Computed density of states near the Fermi level and surface energy for films with (100) faces that contain antimony

The density of states near the Fermi level and surface energy of 13 films with (100) faces that contain antimony fill the table below. None of these numbers is measured. The unnamed code computes them all with r2SCAN.

```
crystal	crystal structure	film	DOS within 0.2 eV of the Fermi level (states/eV per atom)	surface energy (J/m²)
Ga3Sb2N(100)	I-4m2	5.8 Å	0.180	0.41
Cu3Sb(100)	Pmmn	4.3 Å	0.237	0.84
Cu3SbSe4(100)	I-42m	5.6 Å	0.460	0.57
Cu3SbTe4(100)	I-42m	6.0 Å	0.501	0.46
LaPd2Sb2(100)	P4/nmm	9.3 Å	0.515	0.79
In3SbTe2(100)	Immm	6.5 Å	0.543	0.47
La2SbTe3(100)	P4/nmm	6.6 Å	0.547	0.84
CoSbS(100)	Pmn2_1	5.4 Å	0.625	1.24
InNiPdSb(100)	Pmn2_1	3.6 Å	0.642	0.84
ThSb2(100)	P4/nmm	6.5 Å	0.789	1.10
PaSb2(100)	P4/nmm	6.4 Å	1.206	1.13
Zr2Sb(100)	I4/mmm	6.1 Å	1.315	1.59
YScSb(100)	P4/nmm	4.3 Å	1.444	1.21
```

Zr2Sb(100) has the highest surface energy in the table, 1.59 J/m², while Ga3Sb2N(100) has the lowest, 0.41 J/m². Where the density of states near the Fermi level is higher, the surface energy tends to be higher too. The trend does not hold for In3SbTe2(100) and Cu3Sb(100). The density of states near the Fermi level of In3SbTe2(100) (0.543 states/eV per atom) exceeds that of Cu3Sb(100) (0.237 states/eV per atom), while the surface energy of In3SbTe2(100) (0.47 J/m²) is lower than the 0.84 J/m² of Cu3Sb(100). ThSb2(100) and CoSbS(100) break the pattern too. ThSb2(100) has the higher density of states near the Fermi level, 0.789 states/eV per atom against 0.625 states/eV per atom, yet its surface energy of 1.10 J/m² is lower than the 1.24 J/m² of CoSbS(100). On average, the surface energy comes to 0.59 J/m² for the 3 crystals that contain tellurium and to 0.97 J/m² for the rest.